The following table gives calculated band gaps for 11 crystals that contain oxygen. The calculations used PBE and were carried out with GPAW. Mean atomic masses are derived from the formulas and do not depend on the calculations.

```
crystal	structure	mean atomic mass (u)	band gap (eV)
CeIn2PbO6	R32	67.3	0.601
ReWO6	P4/mmm	58.3	0.000
ZrHfGe2O6	P4/mmm	51.1	1.359
TaNiO4	Cmmm	50.6	0.000
La2AlRuO6	R-3	50.2	0.000
SrCaHfGeO6	F-43m	47.5	4.181
Zr2N2O	I4/mmm	45.3	1.593
MoSnO4F2	Pmmm	39.6	0.000
Y2ScAlO6	P4/mmm	34.6	2.433
MgNb2O6	P4_2/mnm	34.0	2.168
CrO2	P4_2/mnm	28.0	0.000
```

These data do not suggest a clear dependence of the mean atomic mass on the band gap.